Calculated surface energy, electron affinity, mean nearest-neighbour distance and minimum direct gap of films that contain nitrogen

The table below lists the surface energy, electron affinity, mean nearest-neighbour distance and minimum direct gap of 6 films that contain nitrogen. All values were calculated with PBE+D3(BJ) in SIESTA 5.4.2.

| crystal | crystal structure | film | surface energy (J/m²) | electron affinity (eV) | mean nearest-neighbour distance (Å) | minimum direct gap (eV) |
|---|---|---|---|---|---|---|
| Si3N4(0001) | P6_3/m | 7.3 Å | 3.177 | 3.954 | 1.692 | 1.8 |
| CaGeN2(110) | I-42d | 5.7 Å | 1.661 | 2.521 | 1.983 | 1.7 |
| MgSnN2(11-20) | R3m | 3.4 Å | 1.441 | 4.148 | 1.988 | 1.3 |
| Sn3N4(0001) | P6_3/m | 6.9 Å | 1.403 | 4.931 | 2.105 | 0.2 |
| LuCuIN(11-20) | P3m1 | 5.6 Å | 1.057 | 2.559 | 2.130 | 1.1 |
| Al2PN(11-20) | R3m | 8.6 Å | 0.843 | 4.176 | 1.996 | 1.0 |

Among the crystals in the table, Sn3N4(0001) has the largest electron affinity (4.931 eV) and CaGeN2(110) has the smallest electron affinity (2.521 eV). In most cases, a larger electron affinity goes together with a smaller minimum direct gap. A comparison of Si3N4(0001) with CaGeN2(110) runs against this tendency: Si3N4(0001) has a larger electron affinity (3.954 eV against 2.521 eV), and yet its minimum direct gap, 1.8 eV, is larger than the 1.7 eV of CaGeN2(110).